### Crystals of space group R32: elastic constant C11, formation energy and shear modulus

The table below lists the elastic constant C11, formation energy and shear modulus of 7 crystals of space group R32, calculated with SevenNet-l3i5 in SevenNet.

```
crystal   C11 (GPa)  formation energy (eV/atom)  shear modulus (GPa)
LaScO3        236.4                       -3.39                   50
Cr6As5P       142.2                       -0.27                   50
ScGaO3        310.7                       -2.63                   75
Nb3V3As2      317.8                       -0.34                   81
Sc3AlO6       316.2                       -3.35                   83
AlInO3        333.4                       -2.20                   84
CrWMoN3       499.2                       -0.34                  132
```

In most cases a crystal with a higher shear modulus than another also has a higher elastic constant C11. Not every pair follows this. For Sc3AlO6 and Nb3V3As2 the shear modulus is 83 GPa and 81 GPa, and the elastic constant C11 is 316.2 GPa and 317.8 GPa, so Sc3AlO6 has the higher shear modulus but the lower elastic constant C11.